Calculated change in volume per atom and distance to the site's neighbours of point defects in crystals that contain indium

The table lists the change in volume per atom and distance to the site's neighbours of 12 point defects in crystals that contain indium. All values were calculated with SevenNet-0 in SevenNet 0.13.0.

```
crystal     crystal structure                      defect  change in volume (%)  mean distance to neighbours (Å)
GaInN2                     Cm  Ge-doped, cell of 36 atoms                 -0.37                            1.915
Mg2InSbN4              Pmn2_1  Ga-doped, cell of 64 atoms                 -0.54                            2.002
Al2GaIn5N8                 Cm                      20% Ge                 -3.39                            2.004
GaInO3                     Cm   F-doped, cell of 30 atoms                  3.07                            2.051
Al3InN4                 Pm-3m                     6.25% C                  0.86                            2.143
Sc2GaInN4              I4/mmm  Ti-doped, cell of 32 atoms                  0.02                            2.178
Sc4InN5                  C2/m   C-doped, cell of 30 atoms                  0.94                            2.291
InCuSeS                  P3m1  Zr-doped, cell of 36 atoms                  0.02                            2.508
AlInSbAs                 P3m1  Sn-doped, cell of 36 atoms                  0.38                            2.788
Ga3In4As6P                R3m                      25% Pb                  3.14                            2.853
LaInAu                  P-62m  Cu-doped, cell of 27 atoms                 -0.94                            2.971
Sc3In              Cu3Au type  Zn-doped, cell of 32 atoms                 -0.87                            3.162
```

Knowing the change in volume per atom of a crystal here says little about its distance to the site's neighbours. The mean distance to the site's neighbours is 2.089 Å for the 6 crystals that contain nitrogen. It is 2.722 Å for the remaining ones.